VASP calculations with PBEsol provided the band gap, formation energy and density of the 14 crystals that contain lithium in the table.

| crystal | structure | band gap (eV) | formation energy (eV/atom) | density (g/cm³) |
|---|---|---|---|---|
| LiHf5 | P-62m | 0.00 | 0.175 | 12.038 |
| Li2PbBiSb | P4mm | 0.00 | -0.107 | 6.608 |
| Li2FeP2Te6 | P312 | 0.00 | -0.209 | 5.386 |
| Li4CdRh2Pb | R3m | 0.00 | -0.239 | 7.426 |
| Li2Ga2InAs | P3m1 | 0.00 | -0.248 | 4.968 |
| LiGa2Co | Heusler | 0.00 | -0.335 | 7.027 |
| LiCSN | R3m | 4.30 | -0.352 | 1.329 |
| Li4AgAuSb2 | P-4m2 | 0.00 | -0.507 | 6.882 |
| Cs3RbLi2In2I12 | R3m | 0.99 | -1.248 | 4.674 |
| Li2SnO2 | P-3m1 | 0.76 | -1.461 | 4.781 |
| Li2TaNbO6 | P4/m | 2.01 | -2.639 | 5.656 |
| LiSiBO4 | I-4 | 6.46 | -2.678 | 2.747 |
| SrLi2Nb2O7 | Cmcm | 1.77 | -2.799 | 4.748 |
| LiYTi2O6 | Pmn2_1 | 2.86 | -3.183 | 4.494 |

The table shows a tendency for the density and the band gap to vary in opposite directions. Li2TaNbO6 and Li2SnO2 are one exception. Li2TaNbO6 has the higher density of the two, 5.656 g/cm³ compared with 4.781 g/cm³, while its band gap, 2.01 eV, is larger than that of Li2SnO2, 0.76 eV. The density is highest for LiHf5, at 12.038 g/cm³, and lowest for LiCSN, at 1.329 g/cm³.